We calculated the substitution energy and distance to the site's neighbours of 11 selenium-doped crystals using PET-OMAD-S as implemented in UPET, and the results are collected in the following table.

```
crystal	crystal structure	defect	substitution energy (eV)	mean distance to neighbours (Å)
Al2SbAs	R3m	Se-doped, cell of 28 atoms	-1.157	2.55
In3AsP2	P-3m1	Se-doped, cell of 24 atoms	-1.021	2.84
InAs	rock salt	Se-doped, cell of 32 atoms	-0.964	2.87
AlGa3Sb2P2	Cm	Se-doped, cell of 32 atoms	-0.939	2.57
NaMgAs	P4/nmm	Se-doped, cell of 24 atoms	-0.763	3.08
In5As3P2	R3m	Se-doped, cell of 30 atoms	-0.472	2.75
CdTe	P3_121	Se-doped, cell of 24 atoms	-0.289	2.69
Al2AsP	R3m	Se-doped, cell of 28 atoms	-0.277	2.54
NbAu3Te4	P-43m	Se-doped, cell of 32 atoms	-0.274	2.56
HgCdTe2	P-4m2	Se-doped, cell of 32 atoms	-0.190	2.67
Te	P3_221	Se-doped, cell of 27 atoms	0.004	2.74
```

The data do not reveal a clear dependence of the distance to the site's neighbours on the substitution energy. Of all entries, Se-doped NaMgAs shows the largest distance to the site's neighbours, 3.08 Å, and Se-doped Al2AsP the smallest, 2.54 Å. Averaged over the 3 crystals that contain aluminium, the distance to the site's neighbours is 2.55 Å, compared with 2.77 Å for the others.

Defect energies are for neutral defects and for atoms exchanged with the pure elements.